We calculate the lattice parameter a and band gap of 13 crystals with the half-Heusler structure with LDA, running SIESTA 5.4.2, and collect the results in this table. Measured band gaps are usually larger than those that LDA gives.

```
crystal  a (Å)  band gap (eV)
TiPtGe   5.889          0.869
TiNiGe   5.553          0.709
HfNiSi   5.677          0.802
ScNiP    5.566          0.647
VRuSi    5.636          0.000
LiInGe   6.239          0.000
ScAuSn   6.367          0.196
MnNiSb   5.765          0.000
LiInSn   6.621          0.000
LiHgN    5.344          0.000
TiCoSb   5.783          1.148
NbCoSb   5.882          0.000
TiPdGe   5.846          0.701
```

In these data, the band gap does not follow the lattice parameter a in any clear way. The series TiNiGe 0.709 eV, TiPdGe 0.701 eV, TiPtGe 0.869 eV replaces one element by the next one down its group, and the band gap changes direction along the way.